The table gives minimum direct gaps for 11 crystals that contain molybdenum, calculated with HSE06 in the unnamed plane-wave code. Relaxation of the structures was done earlier, with rVV10. The mean atomic mass is not a calculated result but follows from the formula.

| crystal | structure | mean atomic mass (u) | minimum direct gap (eV) |
|---|---|---|---|
| CrMoO6 | Pm | 30 | 2.674 |
| WMoO6 | Pm | 47 | 3.552 |
| WMoO6 | Pmc2_1 | 47 | 3.627 |
| MoSnS4 | P-6m2 | 57 | 1.349 |
| WMoTe2S2 | P3m1 | 100 | 1.584 |
| MoTeSe | P6_3mc | 101 | 1.570 |
| WMo3Te4Se4 | Imm2 | 108 | 1.347 |
| Mo4Te7Se | P3m1 | 113 | 0.793 |
| WMo3Te8 | Imm2 | 124 | 1.304 |
| WMo3Te8 | P-6m2 | 124 | 1.289 |
| WMoTe4 | P-6m2 | 132 | 1.171 |

Of all entries, WMoO6 (Pmc2_1) has the largest minimum direct gap (3.627 eV) and Mo4Te7Se the smallest (0.793 eV). Broadly, minimum direct gap falls as mean atomic mass rises. WMoO6 (Pmc2_1) and CrMoO6 go against this tendency. The mean atomic mass of WMoO6 (Pmc2_1) is 47 u and that of CrMoO6 is 30 u, but the minimum direct gap of WMoO6 (Pmc2_1), 3.627 eV, is larger than that of CrMoO6, 2.674 eV. The 3 crystals that contain oxygen have a mean minimum direct gap of 3.284 eV, the others one of 1.301 eV.